Below are calculated values for 12 films with (001) faces that contain cobalt. The table gives the surface energy and mean nearest-neighbour distance, computed with MEAM in LAMMPS 22 Jul 2025.

<table>
<tr><th>crystal</th><th>crystal structure</th><th>film</th><th>surface energy (J/m²)</th><th>mean nearest-neighbour distance (Å)</th></tr>
<tr><td>Al4Co3(001)</td><td>C2/m</td><td>13.5 Å</td><td>1.5</td><td>2.368</td></tr>
<tr><td>Al6Co(001)</td><td>Immm</td><td>9.8 Å</td><td>1.0</td><td>2.655</td></tr>
<tr><td>CoCu2(001)</td><td>I4/mmm</td><td>5.6 Å</td><td>1.4</td><td>2.491</td></tr>
<tr><td>FeCo(001)</td><td>Imma</td><td>12.1 Å</td><td>2.5</td><td>2.432</td></tr>
<tr><td>CoPd(001)</td><td>C2/m</td><td>13.1 Å</td><td>2.0</td><td>2.567</td></tr>
<tr><td>Fe4Co(001)</td><td>I4/mmm</td><td>7.1 Å</td><td>2.5</td><td>2.468</td></tr>
<tr><td>Fe2Co(001)</td><td>Fmmm</td><td>6.0 Å</td><td>2.4</td><td>2.429</td></tr>
<tr><td>Al2CoNi(001)</td><td>P2_1</td><td>4.6 Å</td><td>1.4</td><td>2.294</td></tr>
<tr><td>Fe2Co2Ni(001)</td><td>C2/m</td><td>5.5 Å</td><td>2.3</td><td>2.488</td></tr>
<tr><td>Co2Pd(001)</td><td>Immm</td><td>11.9 Å</td><td>2.1</td><td>2.550</td></tr>
<tr><td>Fe2Co3(001)</td><td>I4/mmm</td><td>21.2 Å</td><td>2.7</td><td>2.447</td></tr>
<tr><td>Co(001)</td><td>Fd-3m</td><td>7.6 Å</td><td>2.1</td><td>2.339</td></tr>
</table>

The surface energy ranges from 1.0 J/m² for Al6Co(001) to 2.7 J/m² for Fe2Co3(001). The data give no clear trend between the mean nearest-neighbour distance and the surface energy. Of the crystals in the table, 3 contain aluminium. They average 1.3 J/m² in surface energy. The remaining crystals average 2.2 J/m².